### Mean nearest-neighbour distance, formation energy and density across crystals that contain nickel

The table below lists the mean nearest-neighbour distance, formation energy and density of 10 crystals that contain nickel, calculated with SevenNet-l3i5 in SevenNet. Unlike the other columns, the mean atomic mass comes from the formula alone, not from the calculations.

| crystal | structure | mean nearest-neighbour distance (Å) | formation energy (eV/atom) | mean atomic mass (u) | density (g/cm³) |
|---|---|---|---|---|---|
| Ti2NiPtSi2 | P2_1/m | 2.4207 | -0.96 | 68 | 7.958 |
| CoNiRuSi6 | I4mm | 2.3363 | -0.44 | 43 | 5.213 |
| Al4NiRu | R-3m | 2.4526 | -0.41 | 45 | 4.629 |
| YNi5 | P6/mmm | 2.4911 | -0.34 | 64 | 7.793 |
| TlNi2Se2 | I4/mmm | 2.5781 | -0.28 | 96 | 7.884 |
| Ni4W | I4/m | 2.5349 | -0.14 | 84 | 11.876 |
| NiAg4PdSn2 | Pm | 2.8261 | -0.09 | 104 | 9.798 |
| FeNi2 | I4/mmm | 2.4859 | -0.06 | 58 | 8.435 |
| Ni4Ir5 | I4/mmm | 2.6149 | 0.03 | 133 | 16.853 |
| CoNi4Ru3 | P2/m | 2.5274 | 0.13 | 75 | 10.333 |

CoNi4Ru3 has the highest formation energy in the set, at 0.13 eV/atom, while the lowest formation energy belongs to Ti2NiPtSi2, at -0.96 eV/atom. Where the formation energy is higher, the density is usually higher too. The rule does not hold for every pair. Although Al4NiRu has the higher formation energy (-0.41 eV/atom, compared with -0.96 eV/atom for Ti2NiPtSi2), its density of 4.629 g/cm³ is lower than the 7.958 g/cm³ of Ti2NiPtSi2. The same kind of exception appears for FeNi2 and Ni4W. With -0.06 eV/atom, FeNi2 has a higher formation energy than Ni4W, which has -0.14 eV/atom. Even so, the density of FeNi2 (8.435 g/cm³) is lower than that of Ni4W (11.876 g/cm³).